## Films with (11-20) faces, with calculated ionisation energy, band gap and electron affinity

This page collects calculated values of ionisation energy, band gap and electron affinity for 9 films with (11-20) faces. All calculations were carried out in GPAW 26.7.0 with HSE06@PBE. The crystal structures used here had previously been relaxed with r2SCAN.

| crystal | crystal structure | film | ionisation energy (eV) | band gap (eV) | electron affinity (eV) |
|---|---|---|---|---|---|
| Cs4CdAsP(11-20) | R3m | 6.2 Å | 2.03 | 0.91 | 1.1 |
| Rb2PdC2(11-20) | P-3m1 | 8.0 Å | 3.56 | 1.80 | 1.8 |
| MgHgTeSe(11-20) | R3m | 4.4 Å | 6.13 | 2.82 | 3.3 |
| MgBe2As2(11-20) | P-3m1 | 7.5 Å | 5.12 | 1.73 | 3.4 |
| InAlN2(11-20) | R3m | 6.6 Å | 6.04 | 1.99 | 4.1 |
| GaBN2(11-20) | P3m1 | 8.6 Å | 5.99 | 3.31 | 2.7 |
| Ca2BrN(11-20) | R-3m | 3.7 Å | 3.68 | 1.97 | 1.7 |
| Ca3SeS2(11-20) | P-6m2 | 4.0 Å | 5.90 | 3.74 | 2.2 |
| Cd2TeSe(11-20) | P3m1 | 4.4 Å | 6.23 | 2.91 | 3.3 |

The ionisation energies range from 2.03 eV for Cs4CdAsP(11-20) to 6.23 eV for Cd2TeSe(11-20). In general, the electron affinity rises with the ionisation energy, though not in every case. One departure concerns GaBN2(11-20) and MgBe2As2(11-20). The ionisation energy is 5.99 eV for GaBN2(11-20) and 5.12 eV for MgBe2As2(11-20), while the electron affinity is 2.7 eV and 3.4 eV respectively, so the electron affinity of GaBN2(11-20) is smaller despite the higher ionisation energy. Averaged over the 3 crystals that contain selenium, the ionisation energy is 6.09 eV. The remaining crystals average 4.40 eV. With ionisation energies of 6.04 eV and 5.99 eV, InAlN2(11-20) and GaBN2(11-20) are nearly alike in this respect, but their electron affinities, 4.1 eV and 2.7 eV, are clearly apart.